The table lists elastic constant C12 and longitudinal speed of sound for 10 crystals that contain titanium. All values were calculated with MACE-MPA-0 in MACE.

<table>
<tr><th>crystal</th><th>C12 (GPa)</th><th>longitudinal speed of sound (km/s)</th></tr>
<tr><td>TiNbPC (P4/mmm)</td><td>228</td><td>7.823</td></tr>
<tr><td>TiTa2SiC2 (P-3m1)</td><td>125</td><td>5.156</td></tr>
<tr><td>TiO2 (P4_2/mnm)</td><td>167</td><td>9.019</td></tr>
<tr><td>ZrTi2NbN4 (P4mm)</td><td>248</td><td>8.033</td></tr>
<tr><td>Ti2MnAl2FePt2 (P-4m2)</td><td>79</td><td>5.048</td></tr>
<tr><td>Ti2SnPbO6 (P4/mmm)</td><td>126</td><td>6.545</td></tr>
<tr><td>Sc6TiTe2 (P-62m)</td><td>41</td><td>4.356</td></tr>
<tr><td>TiSiO4 (I-4m2)</td><td>147</td><td>9.302</td></tr>
<tr><td>TiTa2Co8Mo (P3m1)</td><td>152</td><td>5.247</td></tr>
<tr><td>KHf2TiO6 (Fm-3m)</td><td>75</td><td>6.365</td></tr>
</table>

The longitudinal speed of sound ranges from 4.356 km/s for Sc6TiTe2 to 9.302 km/s for TiSiO4. Compare longitudinal speed of sound and elastic constant C12. In most cases, the crystal with the higher longitudinal speed of sound also has the higher elastic constant C12. TiSiO4 and TiNbPC are one exception. The longitudinal speed of sound of TiSiO4 is higher (9.302 km/s against 7.823 km/s). But its elastic constant C12 is lower (147 GPa against 228 GPa). For the 4 crystals that contain oxygen, the mean longitudinal speed of sound comes to 7.808 km/s. For all other crystals, it comes to 5.944 km/s.

These results say nothing about whether each crystal can be made. Some of them exist only on paper.